**Calculated lattice parameter a and bulk modulus for crystals with the cubic perovskite structure**

Below you will find 11 crystals with the cubic perovskite structure, each with its lattice parameter a and bulk modulus as calculated in MACE with MACE-MPA-0.

```
crystal,a (Å),bulk modulus (GPa)
KPbBr3,5.9764,20
KPbCl3,5.7038,21
CsCdBr3,5.6448,23
CsGeBr3,5.6320,23
CsGaCl3,5.2302,32
MnTlF3,4.3251,60
RbVF3,4.2693,66
SrHfO3,4.1405,164
MgTaO3,3.9877,206
GdTiO3,3.9167,210
AlSbO3,3.7941,188
```

GdTiO3 has the highest bulk modulus in the table, at 210 GPa. The lowest bulk modulus belongs to KPbBr3, at 20 GPa. As a rough guide, the crystals whose lattice parameter a is larger are mostly the ones whose bulk modulus is lower. An example that does not fit is MgTaO3, whose lattice parameter a of 3.9877 Å is larger than the 3.7941 Å of AlSbO3, while its bulk modulus, at 206 GPa, is higher than the 188 GPa of AlSbO3. If you separate out the 4 crystals that contain oxygen, their mean bulk modulus is 192 GPa, compared with 35 GPa for the rest.